## Maximum atomic spin moments computed for crystals of space group P4/mmm

For 16 crystals of space group P4/mmm I have put together the maximum atomic spin moments below. None of these numbers are measured. They come from PBEsol calculations run in VASP. The crystal structures themselves had been relaxed beforehand with a different method, PBE. The mean atomic mass is not a result of the calculations. It follows directly from the formula.

```
crystal    mean atomic mass (u)  max. spin moment of an atom (μB)
K2FeCuF6                     31                               4.0
Mn2FePd9                     94                               3.9
K2FeCuCl6                    41                               3.7
K2FeCuBr6                    68                               3.6
FePt3                       160                               3.3
Fe5Co2Pd3                    72                               3.0
CaFe2PbO6                    45                               2.9
Fe2Ni5Pt3                    99                               2.8
MgVPI                        58                               2.6
MgVPBr                       47                               2.6
La2AlFeO6                    46                               2.1
BaLaCo2O6                    49                               1.8
BaTi3O6                      38                               1.5
RuSnPb2O6                    73                               0.9
LaV2AgO6                     44                               0.8
LiAl3Ni12                    50                               0.5
```

- K2FeCuF6 has the largest maximum atomic spin moment in the table, at 4.0 μB. The smallest maximum atomic spin moment belongs to LiAl3Ni12, at 0.5 μB.
- If you sort the crystals by maximum atomic spin moment, the mean atomic mass jumps around without any clear trend.
- Among the 9 crystals that contain iron, the maximum atomic spin moment averages 3.3 μB, while the other crystals average 1.5 μB.
- Take K2FeCuF6 4.0 μB, K2FeCuCl6 3.7 μB, K2FeCuBr6 3.6 μB. Only one element is replaced each time, by the next one down the same group, and the maximum atomic spin moment goes down at each step.